Calculations with PET-OMAD-S in UPET provided the volume per atom and formation energy of 11 crystals that contain tungsten, which are summarized in the table below. The mean atomic mass requires no calculation of the crystal. It is obtained from the formula alone.

| crystal | structure | volume per atom (Å³) | mean atomic mass (u) | formation energy (eV/atom) |
|---|---|---|---|---|
| Mg2CdWTe6 | Pmmn | 31.74 | 111 | −0.0872 |
| ZrWPBr | Pmm2 | 23.87 | 96 | −0.4386 |
| TaNbW2As8 | Cm | 17.23 | 103 | −0.3360 |
| W2Mo | CdI2 type | 15.59 | 155 | −0.0022 |
| AlW | P3m1 | 15.53 | 105 | 0.1257 |
| TaReWP3 | Cm | 14.45 | 107 | −0.5785 |
| W2MoSi4Ge2 | Imm2 | 13.84 | 80 | −0.3506 |
| TaWN2 | P3m1 | 12.21 | 98 | −0.5232 |
| V3Al2WC2 | P3m1 | 12.07 | 52 | −0.4606 |
| TaWSi2C4 | I-4 | 11.84 | 59 | 0.2830 |
| WMoN2 | Pmm2 | 10.00 | 77 | −0.4179 |

The highest formation energy in the table belongs to TaWSi2C4, at 0.2830 eV/atom, and the lowest to TaReWP3, at −0.5785 eV/atom. In this table, the formation energy and the mean atomic mass show no clear relation to each other.